### A table of elastic constant C33, band gap, elastic constant C13 and elastic constant C12 for crystals of space group P3m1

I calculated the elastic constant C33, band gap, elastic constant C13 and elastic constant C12 of 8 crystals of space group P3m1 with revPBE. The program used was SIESTA 5.4.2. The results are collected in the table.

```
crystal,C33 (GPa),band gap (eV),C13 (GPa),C12 (GPa)
Pb2SeS,41.41,0.5,14.8,24
GaInSb2,81.59,0.0,16.9,24
MgCd3Te4,48.07,0.9,17.7,25
MgCd3Se4,65.72,1.0,27.9,34
Al3As2P,143.01,1.5,33.5,42
ZnSiN2,342.09,0.6,67.3,109
YAlN2,205.44,1.7,99.8,84
WMoN2,619.83,0.0,235.6,195
```

Knowing the band gap of a crystal in this table does not help much to guess its elastic constant C13.